# Band gaps of crystals that contain zinc: calculated values

Using VASP 6.6.1 and PBE, we determined the band gaps of 8 crystals that contain zinc. The table summarizes these results. The geometries were taken from an earlier relaxation with PBEsol. Values of the mean atomic mass were taken from the formula of each crystal rather than from the calculations. PBE typically underestimates band gaps relative to measurement.

```
crystal   structure  band gap (eV)  mean atomic mass (u)
ZnSe2          Pa-3          0.753                 74.44
MgZnPI         P3m1          0.874                 61.89
ZnSiO3         Ibam          3.535                 28.29
ZnReS4         P2/m          0.000                 63.31
MnZn4         Im-3m          0.000                 63.29
ScZnGaO4        R3m          1.788                 34.87
ZnFeSb2       P-3m1          0.000                 91.19
ZnCdSe2        R-3m          0.000                 83.93
```

The data showed a general tendency for the band gap to be smaller where the mean atomic mass was higher. Against this tendency, the mean atomic mass of ZnSe2 (74.44 u) exceeded that of MnZn4 (63.29 u), while the band gap of ZnSe2, at 0.753 eV, was larger than that of MnZn4, at 0.000 eV.